### Calculated effective electron mass, formation energy and minimum direct gap for a set of crystals that contain nitrogen

Listed below are 10 crystals that contain nitrogen together with their effective electron mass, formation energy and minimum direct gap. These quantities were computed with mBEEF, and the calculations were run in VASP.

| crystal | structure | electron mass (mₑ) | formation energy (eV/atom) | minimum direct gap (eV) |
|---|---|---|---|---|
| KN3 | R-3m | 0.98 | −0.219 | 4.62 |
| Ba2AuN | R3m | 0.45 | −0.713 | 1.14 |
| YScIn2N4 | R3m | 0.44 | −0.881 | 1.78 |
| Al2GaP2N | Imm2 | 0.26 | −0.610 | 1.21 |
| Al4SeCN2 | I-42m | 0.25 | −0.891 | 1.01 |
| YScIn2N4 | P2/m | 0.24 | −0.876 | 2.52 |
| LuScIn2N4 | P2/m | 0.22 | −0.883 | 2.45 |
| Ca2AuN | R3m | 0.20 | −0.841 | 0.95 |
| InBN2 | P-4m2 | 0.18 | −0.006 | 1.14 |
| ScAlIn2N4 | P2/m | 0.17 | −0.639 | 1.82 |

The values of the minimum direct gap span the interval between 0.95 eV, found for Ca2AuN, and 4.62 eV, found for KN3. The values given here reveal no systematic dependence of the minimum direct gap on the effective electron mass.